Elastic constant C12 and formation energy of crystals of space group P4mm

For 8 crystals of space group P4mm, the table gives the elastic constant C12 and formation energy as calculated with PET-OMAD-S in UPET.

<table>
<tr><th>crystal</th><th>C12 (GPa)</th><th>formation energy (eV/atom)</th></tr>
<tr><td>BaCu2AsP</td><td>7.94</td><td>-0.334</td></tr>
<tr><td>Hf2CdAg</td><td>54.05</td><td>-0.128</td></tr>
<tr><td>Ga2InAsP2</td><td>62.71</td><td>-0.030</td></tr>
<tr><td>Ti2NbAl10W3</td><td>157.59</td><td>-0.205</td></tr>
<tr><td>ZrTaV2Ge2</td><td>196.41</td><td>-0.586</td></tr>
<tr><td>HfTaV2Ge2</td><td>201.36</td><td>-0.560</td></tr>
<tr><td>TiTaV2Ge2</td><td>202.34</td><td>-0.544</td></tr>
<tr><td>Nb2V2CN3</td><td>236.19</td><td>-0.996</td></tr>
</table>

Ga2InAsP2 has the highest formation energy in the table, -0.030 eV/atom, and Nb2V2CN3 the lowest, -0.996 eV/atom. On the whole, the formation energy is lower where the elastic constant C12 is higher. Ga2InAsP2 goes against this tendency. Its elastic constant C12 is higher than that of BaCu2AsP (62.71 GPa against 7.94 GPa), yet its formation energy, -0.030 eV/atom, is higher than the -0.334 eV/atom of BaCu2AsP. Another case to look at is TiTaV2Ge2 compared with ZrTaV2Ge2. Although TiTaV2Ge2 has the higher elastic constant C12 of the two, at 202.34 GPa against 196.41 GPa, its formation energy is higher: -0.544 eV/atom for TiTaV2Ge2, -0.586 eV/atom for ZrTaV2Ge2. For TiTaV2Ge2 -0.544 eV/atom, ZrTaV2Ge2 -0.586 eV/atom, HfTaV2Ge2 -0.560 eV/atom, where a single element moves down its group, the formation energy shows no steady trend.

These results say nothing about whether every crystal listed can actually be made. Some are known only on paper.